Listed below are the Fermi velocity and c-axis phonon-limited resistivity at 300 K of 9 crystals of two elements. All values were calculated with PBEsol using the unnamed plane-wave code.

```
crystal            mean Fermi velocity (×10⁵ m/s)  c-axis phonon-limited resistivity at 300 K (μΩ cm)
TiAs (NiAs type)                            2.730                                               26.11
TaAu3 (P4/mmm)                              6.733                                               16.38
IrRu (P-3m1)                                5.404                                                9.25
AlPt (R-3m)                                 9.819                                                3.44
Cu3Pt (I4/mmm)                              7.187                                                2.55
HfAl2 (I4/mmm)                              5.695                                               24.73
AgRh (P3m1)                                 3.387                                               17.14
SrSi2 (CdI2 type)                           6.206                                               34.33
Ag2Pt (CdI2 type)                           9.026                                                3.78
```

The c-axis phonon-limited resistivity at 300 K ranges from 2.55 μΩ cm for Cu3Pt to 34.33 μΩ cm for SrSi2. Where the c-axis phonon-limited resistivity at 300 K is higher, the Fermi velocity is usually lower. SrSi2 does not follow this tendency. Compared with AgRh, it has the higher c-axis phonon-limited resistivity at 300 K (34.33 μΩ cm against 17.14 μΩ cm), but the higher Fermi velocity (6.206 ×10⁵ m/s against 3.387 ×10⁵ m/s). The mean c-axis phonon-limited resistivity at 300 K is 3.26 μΩ cm for the 3 crystals that contain platinum and 21.32 μΩ cm for all others in the table.